### Values of elastic constant C33, Poisson's ratio, Young's modulus and density of states near the Fermi level calculated for crystals that contain silicon

For 10 crystals that contain silicon, the elastic constant C33, Poisson's ratio, Young's modulus and density of states near the Fermi level were calculated with r2SCAN. The calculations were performed with the unnamed code, and the results are collected in the table.

```
crystal,structure,C33 (GPa),Poisson's ratio,Young's modulus (GPa),DOS within 0.2 eV of the Fermi level (states/eV per atom)
PdSiGe,I-4m2,140.07,0.469,20,0.505
HfMoSi,P3m1,247.72,0.372,116,0.508
Ta2NbSiC4,P3m1,346.99,0.318,232,0.283
WSiAs,P4/nmm,290.16,0.291,223,0.474
ZrHfSiB,P4/mmm,325.72,0.270,190,0.373
ZrHfSiC,P4/mmm,332.31,0.240,244,0.154
Hf2SiC,P4/mmm,354.34,0.231,260,0.135
TaSi2,P6_422,494.11,0.184,372,0.329
TaWSi2Ge2,P4/mmm,433.84,0.174,378,0.222
MoSi2,I4/mmm,541.03,0.154,454,0.070
```

The densities of states near the Fermi level and Young's moduli in the table are broadly anticorrelated: crystals with a higher density of states near the Fermi level mostly show a lower Young's modulus. This trend is not followed by TaSi2 and ZrHfSiC. For TaSi2, the density of states near the Fermi level is 0.329 states/eV per atom and the Young's modulus is 372 GPa, while for ZrHfSiC they are 0.154 states/eV per atom and 244 GPa. Thus the density of states near the Fermi level of TaSi2 is higher, but its Young's modulus is higher. Another deviation is observed for TaWSi2Ge2 and Hf2SiC. The higher density of states near the Fermi level is obtained for TaWSi2Ge2 (0.222 states/eV per atom, against 0.135 states/eV per atom for Hf2SiC), but the Young's modulus of TaWSi2Ge2, 378 GPa, is higher than the value of 260 GPa obtained for Hf2SiC. The highest density of states near the Fermi level in the table is found for HfMoSi, at 0.508 states/eV per atom, and the lowest for MoSi2, at 0.070 states/eV per atom. A mean density of states near the Fermi level of 0.191 states/eV per atom is obtained for the 3 crystals that contain carbon, compared with 0.354 states/eV per atom for the rest.